We report the calculated band gap and mean nearest-neighbour distance of 14 crystals of space group Imm2. All values come from r2SCAN runs in VASP.

```
crystal       band gap (eV)  mean nearest-neighbour distance (Å)
W5MoN6                  0.0                                 2.15
B3SbAs2                 1.0                                 2.10
SiGeO4                  4.9                                 1.63
TiNbVN3                 0.0                                 2.09
Si2Ge                   0.8                                 2.37
CdHg4Te5                0.0                                 2.84
ZrHfTi2NbN5             0.0                                 2.18
MgAl2In2CdS8            2.3                                 2.47
BaSrSn2S6               0.2                                 2.65
SrCaSn2O6               2.8                                 2.13
Zn3TeSeS                1.6                                 2.45
GeSn                    0.0                                 2.62
LaSc3S6                 1.4                                 2.56
TiWN2                   0.0                                 2.13
```

A nearly equal mean nearest-neighbour distance does not imply a similar band gap: W5MoN6 and SrCaSn2O6 show 2.15 Å and 2.13 Å, but 0.0 eV and 2.8 eV. The mean nearest-neighbour distance and the band gap show no clear relation in this table. A mean band gap of 0.0 eV is found for the 4 crystals that contain nitrogen, against 1.5 eV for all others.